Calculated with BLYP+D4 in the unnamed plane-wave code: lattice parameter a and density of 8 crystals with the fcc structure.

| crystal | a (Å) | density (g/cm³) |
|---|---|---|
| Au | 4.15 | 18.3 |
| Pb | 5.02 | 10.9 |
| Al | 3.99 | 2.8 |
| Ni | 3.50 | 9.1 |
| Pd | 3.95 | 11.5 |
| Ir | 3.86 | 22.2 |
| Cu | 3.58 | 9.2 |
| Pt | 3.97 | 20.7 |

Of all entries, Pb shows the largest lattice parameter a (5.02 Å) and Ni the smallest (3.50 Å). In this table, density and lattice parameter a show no clear relation.